### Crystals of space group R3m: density, elastic constant C33, bulk modulus and transverse speed of sound

The table below lists the density, elastic constant C33, bulk modulus and transverse speed of sound of 10 crystals of space group R3m. All values were calculated with SevenNet-0 in SevenNet 0.13.0.

| crystal | density (g/cm³) | C33 (GPa) | bulk modulus (GPa) | transverse speed of sound (km/s) |
|---|---|---|---|---|
| Sc2Al3In2N7 | 5.6 | 392 | 183.23 | 3.8 |
| ZrMoCN | 7.9 | 299 | 215.92 | 2.5 |
| LuAlO3 | 7.3 | 292 | 183.59 | 3.4 |
| TiSiC2 | 3.5 | 282 | 190.73 | 4.4 |
| MgZnCd2O4 | 5.4 | 191 | 101.65 | 2.2 |
| Nb2MnCoSb2 | 8.4 | 169 | 151.83 | 2.0 |
| Ga2AsP | 4.6 | 114 | 65.59 | 2.5 |
| NaFe4BiO8 | 5.5 | 96 | 91.23 | 2.2 |
| Ga5SbP2N2 | 4.9 | 89 | 60.48 | 1.8 |
| Cd3PbSe4 | 5.6 | 63 | 38.43 | 1.3 |

The transverse speed of sound ranged from 1.3 km/s for Cd3PbSe4 to 4.4 km/s for TiSiC2. I found that a higher elastic constant C33 usually went together with a higher transverse speed of sound. The trend was broken by ZrMoCN and TiSiC2: although the elastic constant C33 of ZrMoCN (299 GPa) was higher than that of TiSiC2 (282 GPa), its transverse speed of sound (2.5 km/s) was lower than that of TiSiC2 (4.4 km/s).